## Calculated defect formation energy, maximum shift of a host atom and outward shift of the neighbours of point defects in crystals that contain molybdenum

For 10 point defects in crystals that contain molybdenum, the table gives the defect formation energy, maximum shift of a host atom and outward shift of the neighbours, as calculated with PBE+D3(BJ) in VASP 6.6.1.

```
crystal,crystal structure,defect,defect formation energy (eV),max. shift of a host atom (Å),mean outward shift of neighbours (Å)
ReWMo2Se8,Pmm2,"Re-on-Mo antisite (site 1 of 2), cell of 24 atoms",1.64,0.021,-0.004
Mo2Se3S,P3m1,"S vacancy, cell of 23 atoms",3.60,0.041,-0.022
Mo4Se7S,P3m1,"Mo vacancy (site 3 of 4), cell of 35 atoms",5.37,0.046,-0.042
Mo2TeSe3,P3m1,"Te-on-Se antisite (site 3 of 3), cell of 24 atoms",0.67,0.048,0.046
MoS2,P6_3/mmc,"Mo vacancy, +2.4% biaxial strain in the (0001) plane, cell of 23 atoms",6.84,0.048,0.022
WMoSe4,P-6m2,"Se vacancy (next to 3 Mo), −1.6% biaxial strain in the (0001) plane, cell of 23 atoms",2.94,0.063,-0.050
TiMoSeS3,P3m1,"Se-on-Mo antisite, cell of 24 atoms",5.51,0.136,0.100
WMoTeS3,P3m1,"S-on-Mo antisite, cell of 24 atoms",5.85,0.137,0.041
W2Mo2Se5S3,P3m1,"Se-on-W antisite (next to 3 S and 3 Se), cell of 36 atoms",5.19,0.197,0.128
WMoTeSe3,P3m1,"Te-on-W antisite, cell of 24 atoms",4.71,0.218,0.146
```

Maximum shift of a host atom: maximum 0.218 Å (the Te-on-W antisite in WMoTeSe3), minimum 0.021 Å (the Re-on-Mo antisite in ReWMo2Se8). Outward shift of the neighbours and maximum shift of a host atom mostly rise together: a larger outward shift of the neighbours usually means a larger maximum shift of a host atom. This does not hold for the Re-on-Mo antisite in ReWMo2Se8 and the Se vacancy in WMoSe4. The outward shift of the neighbours of the Re-on-Mo antisite in ReWMo2Se8, -0.004 Å, exceeds the -0.050 Å of the Se vacancy in WMoSe4, but the maximum shift of a host atom of the Re-on-Mo antisite in ReWMo2Se8 is smaller: 0.021 Å against 0.063 Å. Average maximum shift of a host atom of the 5 crystals that contain tungsten: 0.127 Å. Of the others: 0.064 Å.

Defects: neutral. Reference for exchanged atoms: the pure elements.